Volume per atom, band gap and formation energy of crystals of space group C2

We calculated the volume per atom, band gap and formation energy of 13 crystals of space group C2 with LDA, using SIESTA. The results are summarized in the table. Mean atomic masses are derived from the formulas and are not outputs of the calculations.

```
crystal        mean atomic mass (u)  volume per atom (Å³)  band gap (eV)  formation energy (eV/atom)
TaNb3P4                          73                15.307           0.00                       -1.10
AgMoP2Se6                        74                22.544           0.00                       -0.06
In2CuAuTe2Se2                   113                28.090           0.00                       -0.16
Al2GaIn2As5                      73                24.480           0.76                       -0.35
AlIn3As2P2                       73                24.925           0.73                       -0.29
Te8S                            117                30.517           0.16                       -0.01
CdGe2SnO7                        44                12.658           1.75                       -1.77
YInGe2O7                         42                13.107           2.82                       -2.40
Si8Ge2SnC                        42                19.243           0.00                        0.17
Ta3Nb3PN5                        77                11.327           0.00                       -1.47
AlIn3As2N2                       69                19.008           0.00                       -0.40
Ga2Au2TeS3                       95                22.183           0.89                       -0.34
TaNbN2                           75                10.497           0.41                       -1.77
```

Of all entries, TaNbN2 shows the smallest volume per atom, 10.497 Å³, while Te8S shows the largest, 30.517 Å³. Crystals with a higher formation energy tend to have a larger volume per atom as well. The trend does not hold for Si8Ge2SnC and AlIn3As2P2. Although Si8Ge2SnC has a higher formation energy (0.17 eV/atom versus -0.29 eV/atom), its volume per atom is smaller, at 19.243 Å³ compared with 24.925 Å³.

Compared with measurement, LDA usually gives slightly smaller volumes and therefore slightly higher densities.